**Longitudinal speed of sound and Young's modulus of crystals of space group Cm that contain phosphorus**

Here we compare 19 crystals of space group Cm that contain phosphorus. For each one the table gives the longitudinal speed of sound and Young's modulus. The values come from MACE-MPA-0 calculations in MACE 0.3.16.

```
crystal        longitudinal speed of sound (km/s)  Young's modulus (GPa)
Ga2In4Sb2AsP3                                4.17                     64
Ga4SbAsP2                                    4.74                     83
Sc2AlGa3P3N3                                 5.80                     93
Al4SbAsP2                                    6.18                     89
TaNb2AsP2                                    6.44                    287
B3AsP2                                       8.78                    241
Na2Mg2SbP                                    4.28                     32
Al8In2Sb4AsP5                                5.30                     78
Al3Sb3As4P2                                  4.24                     56
YAl3PN3                                      7.76                    159
Al2Ga2InAsP4                                 6.01                    103
Ta2Nb2AsP3                                   6.26                    297
Al8In2SbAs4P5                                5.89                     91
Ta5NbAs2P4                                   5.85                    311
Al5SbAs5P                                    5.07                     59
AlGa3In2As5P                                 4.55                     74
B4SbAsP2                                     7.31                    177
Ga2In4SbAs2P3                                4.30                     67
Al8As7P                                      6.22                     95
```

- The table shows a trend. The longitudinal speed of sound is usually higher in crystals whose Young's modulus is higher.
- An exception is Ta5NbAs2P4 against YAl3PN3: Ta5NbAs2P4 has the higher Young's modulus of the two (311 GPa against 159 GPa), yet its longitudinal speed of sound of 5.85 km/s is lower than that of YAl3PN3 (7.76 km/s).
- Replace one element by the next one down its group: B4SbAsP2 7.31 km/s, Al4SbAsP2 6.18 km/s, Ga4SbAsP2 4.74 km/s. The longitudinal speed of sound decreases at each step.